# Transverse speed of sound, shear modulus and elastic constant C12 for crystals that contain aluminium

The table lists the transverse speed of sound, shear modulus and elastic constant C12 of 16 crystals that contain aluminium, calculated with MACE-MPA-0 in MACE.

```
crystal              transverse speed of sound (km/s)  shear modulus (GPa)  C12 (GPa)
Ga3AlN4 (R-3m)                                  4.346               122.21      127.7
Hf4Al3C6 (P6_3/mmc)                             4.082               152.73      156.6
AlFe (CsCl type)                                3.914                90.32      109.3
AlRh (CsCl type)                                3.606               103.80      146.2
NbAl5Rh4 (P4/mmm)                               3.491                91.58      132.8
AlFe2Mo (Heusler)                               3.385                88.69      175.3
AlRhRu (P3m1)                                   3.353               102.18      142.6
Al6As3P2N (P31m)                                3.216                33.66       68.2
AlInP2 (P3m1)                                   3.137                35.30       62.7
TaAlCoCu (P4mm)                                 2.785                79.37      133.3
AlRu2Mo (Heusler)                               2.769                72.44      250.0
NbAl (P4/mmm)                                   2.758                44.89      110.3
AlCoMo2 (F-43m)                                 2.749                62.50      196.0
AlCu3 (Cu3Au type)                              2.537                46.60      121.3
Al4GeSb2Te (I-42m)                              2.440                23.86       41.9
AlAgSeS (R3m)                                   1.567                10.36       35.3
```

- AlAgSeS sits at the bottom in shear modulus with 10.36 GPa. Hf4Al3C6 sits at the top with 152.73 GPa.
- In most cases, the shear modulus is higher where the transverse speed of sound is higher.
- Al6As3P2N runs against this: its transverse speed of sound is higher than that of AlCoMo2 (3.216 km/s against 2.749 km/s), yet its shear modulus is lower (33.66 GPa against 62.50 GPa).
- Likewise, AlFe has a higher transverse speed of sound than AlRhRu (3.914 km/s, 3.353 km/s), and still its shear modulus of 90.32 GPa is lower than the 102.18 GPa found for AlRhRu.